The table lists the band gaps of 10 crystals of space group Cmcm, calculated with HSEsol in the unnamed code. Structural relaxation was done separately, with PBEsol, prior to these calculations. Unlike the other columns, the mean atomic mass is fixed by the formula alone.

```
crystal  mean atomic mass (u)  band gap (eV)
K2CrO4                   27.7            4.5
BaScIO2                  68.2            4.1
Li2CrO4                  18.6            3.8
LiVMnO4                  25.3            2.4
VSe                      65.0            2.1
CrAg2O4                  47.4            2.1
SrZnTeO                  74.1            1.2
VBiSe4                   96.0            0.4
SrNiTeO                  72.5            0.0
SrMnTeO                  71.5            0.0
```

Sorting by band gap shows a tendency: a larger band gap is usually paired with a lower mean atomic mass. The tendency does not hold for K2CrO4 and Li2CrO4. Although K2CrO4 has the larger band gap, 4.5 eV against 3.8 eV, its mean atomic mass of 27.7 u is higher than the 18.6 u of Li2CrO4. For the 3 crystals that contain tellurium, the mean band gap is 0.4 eV, compared with 2.8 eV for the others. Calculations of this kind say nothing about whether each crystal can be made, and some of these crystals exist only on paper.